### Crystals of three elements: minimum direct gaps

Listed below are the minimum direct gaps of 11 crystals of three elements, as calculated with r2SCAN in GPAW. Before these calculations, the crystal structures had been relaxed with PBEsol. The column for mean atomic mass comes straight from the formula of each crystal, not from the calculations.

| crystal | mean atomic mass (u) | minimum direct gap (eV) |
|---|---|---|
| Sr3ZnO4 (Pm-3m) | 49.0 | 0.442 |
| Al3P2N (P3m1) | 26.2 | 0.512 |
| Ga5InAs6 (Cm) | 76.1 | 0.743 |
| FeAsS (P2_1/c) | 54.3 | 1.064 |
| GaIn2P3 (Imm2) | 65.4 | 1.353 |
| AgGaS2 (I-42d) | 60.4 | 1.507 |
| Al3InAs4 (P-43m) | 61.9 | 1.897 |
| HfGeO3 (cubic perovskite) | 59.8 | 2.163 |
| LiAgCl2 (P4/mmm) | 46.4 | 2.880 |
| NaYSe2 (R-3m) | 67.5 | 3.201 |
| ScTaO4 (P2_1) | 48.3 | 3.662 |

Knowing the minimum direct gap of a crystal here says little about its mean atomic mass. The largest minimum direct gap in the table belongs to ScTaO4, at 3.662 eV, and the smallest to Sr3ZnO4, at 0.442 eV.